The table lists the maximum atomic spin moment and substitution energy of 8 vanadium-doped crystals that contain nitrogen. All values were calculated with PBEsol in the unnamed code.

```
crystal     crystal structure                     defect  max. spin moment of an atom (μB)  substitution energy (eV)
Ge3N4                    P31c  V-doped, cell of 28 atoms                               0.7                    -0.717
ZnGeN2                 Pna2_1  V-doped, cell of 32 atoms                               0.7                    -0.609
GaN               zinc blende  V-doped, cell of 32 atoms                               1.4                     0.704
Mg3WN4                 Pmn2_1  V-doped, cell of 32 atoms                               0.2                     1.485
ZrHf3Ti2N6               C2/m  V-doped, cell of 24 atoms                               0.8                     1.640
ZrHfTi2N4               I-4m2  V-doped, cell of 32 atoms                               0.9                     1.687
MgSiN2                 Pna2_1  V-doped, cell of 32 atoms                               0.8                     1.956
Si2N2O                 Cmc2_1  V-doped, cell of 40 atoms                               0.7                     2.112
```

The maximum atomic spin moment and the substitution energy appear unrelated in this table. Of all crystals here, V-doped Si2N2O has the highest substitution energy, with 2.112 eV. At the other end is V-doped Ge3N4, with -0.717 eV.

The defect energies assume neutral defects. Atoms are exchanged with the pure elements.